The 8 crystals that contain oxygen in the table come with their band gaps. These are PBE+U results from VASP. Structure relaxation was done separately, with PBE. The column for mean atomic mass comes from the formula alone.

```
crystal	structure	band gap (eV)	mean atomic mass (u)
La2VMnO6	P4/mmm	0.000	48
ZrHfNb2O8	Pm	0.000	49
Re3MoO12	P4/mmm	0.000	53
Ti2GeO6	C2	4.038	29
MgTiO3	I4/mcm	2.823	24
ZrHfTa2O8	Pmmm	0.000	63
ScInCu2O4	P-3m1	1.020	44
TiVP4O14	P1	1.781	22
```

The mean band gap is 2.881 eV for the 3 crystals that contain titanium. It is 0.204 eV for all other entries. The mean atomic mass and the band gap tend to move in opposite directions. Ti2GeO6 and TiVP4O14 go against this tendency. Ti2GeO6 has the higher mean atomic mass (29 u against 22 u), but its band gap is larger (4.038 eV against 1.781 eV).